### Electron affinity, band gap, surface energy and ionisation energy calculated for films with (11-20) faces that contain arsenic

Calculated values of the electron affinity, band gap, surface energy and ionisation energy are reported for 16 films with (11-20) faces that contain arsenic. All calculations were performed with the unnamed plane-wave code at the PBE level.

```
crystal,crystal structure,film,electron affinity (eV),band gap (eV),surface energy (J/m²),ionisation energy (eV)
Al2Ga3AsP4(11-20),R3m,3.9 Å,3.7,2.0,0.59,5.70
AlInAs2(11-20),R3m,8.4 Å,3.9,1.2,0.51,5.17
Ga5AsP4(11-20),R3m,7.9 Å,4.0,1.2,0.68,5.29
AlGa2As2P(11-20),P3m1,8.0 Å,4.0,1.2,0.64,5.22
In3AsP2(11-20),P3m1,8.5 Å,4.1,1.1,0.51,5.12
Ga2InSbAs2(11-20),P3m1,8.6 Å,3.9,0.9,0.42,4.81
Ga3SbAs2(11-20),P3m1,8.4 Å,3.9,0.9,0.45,4.78
GaIn3As4(11-20),R3m,8.6 Å,4.1,0.9,0.42,4.93
AlGaBAs3(11-20),P3m1,7.7 Å,4.3,0.8,0.46,5.08
AlInSbAs(11-20),P3m1,6.5 Å,4.3,0.8,0.45,5.08
Ga2SbAs(11-20),P3m1,10.6 Å,4.1,0.7,0.36,4.78
Al2BiAs(11-20),P3m1,12.8 Å,3.8,0.6,0.31,4.41
In4SbAs3(11-20),P3m1,11.1 Å,4.2,0.6,0.33,4.82
Ga3InSb2As2(11-20),P3m1,6.4 Å,4.5,0.5,0.34,4.94
Al4BiSbAs2(11-20),R3m,10.7 Å,4.3,0.4,0.47,4.69
Ga2AsN(11-20),R3m,5.4 Å,4.6,0.3,0.39,4.92
```

Crystals with a higher ionisation energy tend to show a higher surface energy as well. One counterexample is found in Ga3InSb2As2(11-20), whose ionisation energy is higher than that of Al4BiSbAs2(11-20) (4.94 eV against 4.69 eV) while its surface energy is lower (0.34 J/m² against 0.47 J/m²).

A further exception was found for Ga2AsN(11-20) and Ga3SbAs2(11-20). The higher ionisation energy was obtained for Ga2AsN(11-20) (4.92 eV against 4.78 eV), yet its surface energy (0.39 J/m²) is lower than that of Ga3SbAs2(11-20) (0.45 J/m²). The 4 crystals that contain phosphorus show a mean ionisation energy of 5.33 eV, compared with 4.87 eV for the remaining ones.